The table contains 14 crystals that contain indium. For each crystal it shows the effective electron mass, effective hole mass and band gap, calculated with HISS in the unnamed plane-wave code. Keep in mind that a calculated crystal is not necessarily one that can be made. Some of the crystals here exist only on paper.

\begin{tabular}{lrrrr}
\hline
crystal & structure & electron mass (mₑ) & hole mass (mₑ) & band gap (eV) \\
\hline
GaInAg2TeSe3 & P1 & 0.12 & 0.3 & 1.602 \\
InCuO2 & R-3m & 0.48 & 2.3 & 2.675 \\
Zn3In3As2PTe3 & Cm & 0.09 & 0.2 & 1.475 \\
Sc2Al2InN5 & C2/m & 0.52 & 0.6 & 3.667 \\
Al2GaIn2As5 & R3m & 0.10 & 0.2 & 1.420 \\
ZnInCuSe3 & Cm & 0.13 & 0.3 & 1.482 \\
Y2Sc2InN5 & C2/m & 0.37 & 0.6 & 2.309 \\
Al2GaIn2P5 & R3m & 0.34 & 0.3 & 2.220 \\
In6SbAs4P & P3m1 & 0.05 & 0.2 & 0.364 \\
Al2GaInB2Sb6 & C2 & 0.14 & 0.2 & 0.626 \\
Al2GaIn2N5 & R3m & 0.24 & 0.6 & 2.741 \\
Zn3In3AsP2Te3 & Cm & 0.10 & 0.2 & 1.592 \\
Al2GaIn2Sb5 & R3m & 0.08 & 0.1 & 0.916 \\
MgGaInSe4 & R3m & 0.16 & 0.6 & 0.827 \\
\hline
\end{tabular}

The effective electron mass and the band gap tend to rise together: a larger effective electron mass usually goes with a larger band gap. The tendency does not hold for MgGaInSe4 and Zn3In3AsP2Te3. For MgGaInSe4, the effective electron mass is 0.16 mₑ and the band gap is 0.827 eV. For Zn3In3AsP2Te3, they are 0.10 mₑ and 1.592 eV. So MgGaInSe4 has the larger effective electron mass but the smaller band gap.